Calculated formation energy, volume per atom and density of crystals of three elements

For 8 crystals of three elements, the formation energy, volume per atom and density were calculated with PBE, using VASP. The table collects the results.

```
crystal          structure  formation energy (eV/atom)  volume per atom (Å³)  density (g/cm³)
RbPbI3    cubic perovskite                     -1.0639                 52.13             4.29
MgCd2Se3            P6_3mc                     -0.8292                 28.85             4.66
YMgTl                P-62m                     -0.3534                 25.72             6.84
Sc2GeSe4             I-4m2                     -1.1923                 23.81             4.77
MgCdF4                Cmmm                     -2.8334                 13.66             4.31
RuMoSi4               Cmme                     -0.3978                 13.44             6.37
TaNb2C3               C2/c                     -0.6319                 11.25             9.91
TiV2H4              I4_1/a                     -0.2790                  7.56             4.83
```

There is a tendency for the density to be higher in crystals whose formation energy is higher. TiV2H4 and TaNb2C3 go against the tendency. With -0.2790 eV/atom against -0.6319 eV/atom, the formation energy of TiV2H4 is higher, while its density, 4.83 g/cm³, is lower than that of TaNb2C3, 9.91 g/cm³. The highest formation energy belongs to TiV2H4 (-0.2790 eV/atom), the lowest formation energy to MgCdF4 (-2.8334 eV/atom).